**Exercise on crystals of space group I-4m2 that contain nickel: minimum optical phonon frequency, Poisson's ratio and lattice parameter c**

Using LAMMPS 22 Jul 2025 at the EAM level, we computed the minimum optical phonon frequency, Poisson's ratio and lattice parameter c of 9 crystals of space group I-4m2 that contain nickel. The table collects these results.

```json
[
  {"crystal": "FeCoNi2", "min. optical phonon at Γ (cm⁻¹)": 192.76, "Poisson's ratio": 0.326, "c (Å)": 7.046},
  {"crystal": "FeCo2Ni", "min. optical phonon at Γ (cm⁻¹)": 190.25, "Poisson's ratio": 0.342, "c (Å)": 7.063},
  {"crystal": "CoNi2Cu", "min. optical phonon at Γ (cm⁻¹)": 200.09, "Poisson's ratio": 0.305, "c (Å)": 7.098},
  {"crystal": "CoNiCu2", "min. optical phonon at Γ (cm⁻¹)": 192.17, "Poisson's ratio": 0.298, "c (Å)": 7.111},
  {"crystal": "CoNi2Pd", "min. optical phonon at Γ (cm⁻¹)": 161.01, "Poisson's ratio": 0.341, "c (Å)": 7.289},
  {"crystal": "CoNiPt2", "min. optical phonon at Γ (cm⁻¹)": 125.53, "Poisson's ratio": 0.380, "c (Å)": 7.417},
  {"crystal": "Ni2PdPt", "min. optical phonon at Γ (cm⁻¹)": 140.40, "Poisson's ratio": 0.380, "c (Å)": 7.482},
  {"crystal": "NiCu2Ag", "min. optical phonon at Γ (cm⁻¹)": 126.48, "Poisson's ratio": 0.415, "c (Å)": 7.541},
  {"crystal": "Ni2AuPd", "min. optical phonon at Γ (cm⁻¹)": 125.88, "Poisson's ratio": 0.384, "c (Å)": 7.680}
]
```

In most cases, the crystal with the higher minimum optical phonon frequency has the lower Poisson's ratio. The tendency does not hold for NiCu2Ag and CoNiPt2. The minimum optical phonon frequency of NiCu2Ag is higher, 126.48 cm⁻¹ against 125.53 cm⁻¹, but its Poisson's ratio, 0.415, is higher than that of CoNiPt2, 0.380. Averaged over the 6 crystals that contain cobalt, the minimum optical phonon frequency is 176.97 cm⁻¹. For the remaining crystals the average is 130.92 cm⁻¹. The minimum optical phonon frequency ranges from 125.53 cm⁻¹ for CoNiPt2 to 200.09 cm⁻¹ for CoNi2Cu.